Calculated shear modulus, lattice parameter a and longitudinal speed of sound of crystals with the bcc structure

I calculated shear modulus, lattice parameter a and longitudinal speed of sound for 6 crystals with the bcc structure with CHGNet 0.3.0, using the chgnet package. The results are collected in the table below.

```
crystal  shear modulus (GPa)  a (Å)  longitudinal speed of sound (km/s)
Nb                      9.69   3.33                                4.16
Fe                     25.61   2.85                                4.23
Ta                     26.91   3.32                                3.75
V                      47.02   3.00                                5.97
Mo                     48.15   3.17                                5.96
W                      53.62   3.19                                4.22
```

The longitudinal speed of sound and the lattice parameter a tend to move in opposite directions: a higher longitudinal speed of sound usually comes with a smaller lattice parameter a. An exception is Nb: its longitudinal speed of sound (4.16 km/s) is higher than that of Ta (3.75 km/s), yet its lattice parameter a (3.33 Å) is larger than that of Ta (3.32 Å). Of all the crystals, V has the highest longitudinal speed of sound, at 5.97 km/s, and Ta has the lowest, at 3.75 km/s.